Here we collect 10 crystals of four elements. For each one the table gives the Poisson's ratio and volume per atom, calculated with PET-MAD-S 1.6 using UPET.

| crystal | structure | Poisson's ratio | volume per atom (Å³) |
|---|---|---|---|
| ScAl3Ga2N6 | Cm | 0.28 | 11.4 |
| ReWMoO9 | P3m1 | 0.28 | 13.5 |
| WMoS3O | Amm2 | 0.31 | 16.2 |
| AlGa3Sb2P2 | Amm2 | 0.25 | 24.4 |
| Mg3Zn4Cd2Se9 | Cm | 0.32 | 25.2 |
| In2Ag2SeS3 | C2 | 0.40 | 25.3 |
| CaAl4PbSe8 | P422 | 0.27 | 25.9 |
| AlGaSbAs | Cm | 0.25 | 25.9 |
| BaCdBiF | P4/nmm | 0.29 | 27.0 |
| ZnCd2Br4F2 | P4/mmm | 0.35 | 27.3 |

The 4 crystals that contain aluminium have a mean Poisson's ratio of 0.26. For the others the mean is 0.33. Sorting by Poisson's ratio does not bring any clear order into volume per atom for this set.